### Log entry: effective electron mass and band gap of crystals that contain selenium

I calculated the effective electron mass and band gap of 15 crystals that contain selenium with PBE+D4 in CP2K, and the table below lists the results. Geometries: relaxed earlier with PBEsol, then kept fixed for these calculations. Mean atomic masses follow from the formulas alone.

| crystal | electron mass (mₑ) | mean atomic mass (u) | band gap (eV) |
|---|---|---|---|
| MgCd4Se4S (Imm2) | 0.098 | 82 | 0.94 |
| RbLiSe2 (P6_3/mmc) | 0.629 | 63 | 0.91 |
| CsLiSe2 (P6_3/mmc) | 0.530 | 74 | 1.05 |
| K4Se3S3 (P1) | 0.481 | 49 | 0.90 |
| Zn5SeS4 (R3m) | 0.161 | 53 | 1.63 |
| ZnSe (R3m) | 0.099 | 72 | 1.33 |
| ZnGa2Se4 (I-4) | 0.136 | 74 | 1.52 |
| Zn4Te2SeS (C2) | 0.110 | 78 | 0.99 |
| Al2Cu2SeS3 (C2) | 0.194 | 45 | 1.46 |
| K2SeS2 (Cmc2_1) | 0.584 | 44 | 1.02 |
| Cd6TeSe2S3 (Cm) | 0.085 | 88 | 0.51 |
| NaLiSe2 (P6_3/mmc) | 0.293 | 47 | 0.33 |
| MgCd4Te2Se3 (R3m) | 0.075 | 97 | 0.39 |
| K4Se5S (Cm) | 0.452 | 58 | 0.73 |
| Zn2HgSeS2 (Imm2) | 0.088 | 79 | 0.62 |

As a rough rule, a larger effective electron mass comes with a lower mean atomic mass in these crystals. I note RbLiSe2 as an exception. Against Al2Cu2SeS3, it has the larger effective electron mass (0.629 mₑ against 0.194 mₑ), while its mean atomic mass is higher (63 u against 45 u). CsLiSe2 and Zn5SeS4 likewise do not fit. I get a larger effective electron mass for CsLiSe2 (0.530 mₑ) than for Zn5SeS4 (0.161 mₑ), and still the mean atomic mass of CsLiSe2 (74 u) is higher than that of Zn5SeS4 (53 u).